The table lists the density and elastic constant C11 of 7 crystals of space group I4/mmm, calculated with SevenNet-l3i5 in SevenNet.

\begin{tabular}{lrr}
\hline
crystal & density (g/cm³) & C11 (GPa) \\
\hline
Sc3In2N5 & 5.9 & 340.35 \\
Y2ScAlN4 & 5.0 & 298.35 \\
Pb3SeS2 & 7.5 & 79.79 \\
YSc2InN4 & 5.7 & 292.37 \\
Al4CoNi2Pt & 7.8 & 172.24 \\
Li4CuF5 & 3.2 & 103.19 \\
Sc2Pb3O5F2 & 7.4 & 167.47 \\
\hline
\end{tabular}

No crystal in the table exceeds the elastic constant C11 of Sc3In2N5, 340.35 GPa, and none falls below that of Pb3SeS2, 79.79 GPa. Across these crystals, the density varies without a clear dependence on the elastic constant C11.